Point defects in crystals that contain aluminium: change in volume per atom, distance to the site's neighbours and density of states near the Fermi level

Below are the change in volume per atom, distance to the site's neighbours and density of states near the Fermi level of 10 point defects in crystals that contain aluminium. All values were calculated at the r2SCAN+rVV10 level with VASP.

| crystal | crystal structure | defect | change in volume (%) | mean distance to neighbours (Å) | DOS within 0.4 eV of the Fermi level (states/eV per atom) |
|---|---|---|---|---|---|
| Al2InPN2 | P3m1 | 25% C | 1.161 | 2.08 | 0.183 |
| Ti6AlGaC2 | P4/mmm | 16.7% Mg | 1.434 | 2.10 | 0.642 |
| SrAl4 | I4/mmm | 12.5% Ge | -1.069 | 2.65 | 0.315 |
| LiAlGe | half-Heusler | Sb-doped, cell of 48 atoms | 1.215 | 2.75 | 0.092 |
| Al5CuW2 | P4/mmm | In-doped, cell of 32 atoms | 1.460 | 2.80 | 0.122 |
| Ti2Al2RhRu3 | P4/mmm | Mn-doped, cell of 32 atoms | -0.809 | 2.80 | 0.422 |
| Al13Os4 | C2/m | 7.69% Cd | 2.228 | 2.90 | 0.248 |
| Al2Ir | P4/mmm | Sn-doped, cell of 24 atoms | 0.290 | 2.94 | 0.294 |
| AlAgSb2Te5 | P3m1 | Ge-doped, cell of 36 atoms | 0.584 | 2.96 | 0.218 |
| LaAl2Ge2 | P-3m1 | Ba-doped, cell of 30 atoms | 1.507 | 3.21 | 0.315 |

The density of states near the Fermi level does not follow the change in volume per atom in any recognisable pattern here. The change in volume per atom ranges from -1.069 % for SrAl4 with 12.5% Ge to 2.228 % for Al13Os4 with 7.69% Cd.